The table lists the mean nearest-neighbour distance and elastic constant C33 of 21 crystals that contain ruthenium. All values were calculated with PET-OMat-S in UPET 0.3.1.

| crystal | mean nearest-neighbour distance (Å) | C33 (GPa) |
|---|---|---|
| CrCd2Pt2Ru (R3m) | 2.6564 | 99.71 |
| NiPd2RuSi2 (P3m1) | 2.4746 | 104.39 |
| Cu8Ru (I4/mmm) | 2.5524 | 175.83 |
| PdRuSi4 (R-3m) | 2.4504 | 179.61 |
| ThRu2Sn2 (I4/mmm) | 2.7721 | 191.22 |
| NbAlAgRu (I-4m2) | 2.7137 | 192.56 |
| NiRuSi (P-62m) | 2.4309 | 213.30 |
| GaCoCuRu (P4mm) | 2.5161 | 231.58 |
| Mn3Ru3AsP2 (P-6) | 2.4317 | 238.22 |
| Al6NiRu (P-6m2) | 2.4937 | 246.94 |
| Nb2CuRu (P4mm) | 2.6839 | 261.55 |
| CoCu2Ru (P3m1) | 2.5347 | 280.79 |
| Ni7RuSi4 (P-3m1) | 2.3419 | 314.38 |
| Ru4SiGe (P-6m2) | 2.5016 | 317.93 |
| Ni3RuSi2 (P-3m1) | 2.3683 | 339.53 |
| Co3RuSi3Ge (R3) | 2.3438 | 344.70 |
| Ti2Al3RhRu4 (P4mm) | 2.6120 | 352.44 |
| NiCuRu2 (R3m) | 2.5587 | 357.50 |
| NiRu7 (P4/mmm) | 2.6039 | 380.20 |
| NiPtRu2 (P-6m2) | 2.5938 | 412.63 |
| RuMoN2 (P-3m1) | 2.1553 | 585.78 |

The mean nearest-neighbour distance and the elastic constant C33 are not clearly related here.